The table below lists the Young's modulus and maximum zone-centre phonon frequency without LO shift of 16 crystals of four elements, calculated with PET-OMat-S in UPET.

| crystal | structure | Young's modulus (GPa) | max. phonon at Γ, no LO shift (cm⁻¹) |
|---|---|---|---|
| TiAlMoC | P-3m1 | 274.5 | 655.1 |
| CsYV2O6 | P4/mmm | 203.2 | 765.6 |
| LaPt2SiGe | Pmm2 | 93.0 | 322.9 |
| SrYFe2O5 | P4/mmm | 145.3 | 560.3 |
| ZrHf2MoN4 | P3m1 | 309.3 | 467.6 |
| ZrInAuPd | P4mm | 58.9 | 175.8 |
| ZrTaCoSi2 | I-4m2 | 146.8 | 501.9 |
| HfNiRu2Si4 | Pm | 161.2 | 444.3 |
| Y4MgScRh2 | R-3m | 44.7 | 250.9 |
| TiNb2CoCu6 | P4mm | 91.8 | 269.4 |
| Hf2TiTaO8 | Pmmm | 254.4 | 765.2 |
| ZnAg2SiSe4 | I-4 | 47.0 | 374.0 |
| Mg2Zn2CdS5 | R3m | 60.0 | 375.4 |
| BaFe2AsP | I4mm | 111.9 | 397.8 |
| TiAl2CoNi2 | Amm2 | 190.2 | 385.9 |
| Nb3AlC2N2 | Cm | 282.9 | 595.0 |

In terms of maximum zone-centre phonon frequency without LO shift, the extremes are CsYV2O6 (765.6 cm⁻¹) and ZrInAuPd (175.8 cm⁻¹). On the whole, the Young's modulus tends to rise with the maximum zone-centre phonon frequency without LO shift. For CsYV2O6 and ZrHf2MoN4 the pattern is reversed: CsYV2O6 has the higher maximum zone-centre phonon frequency without LO shift (765.6 cm⁻¹ vs 467.6 cm⁻¹) but the lower Young's modulus (203.2 GPa vs 309.3 GPa).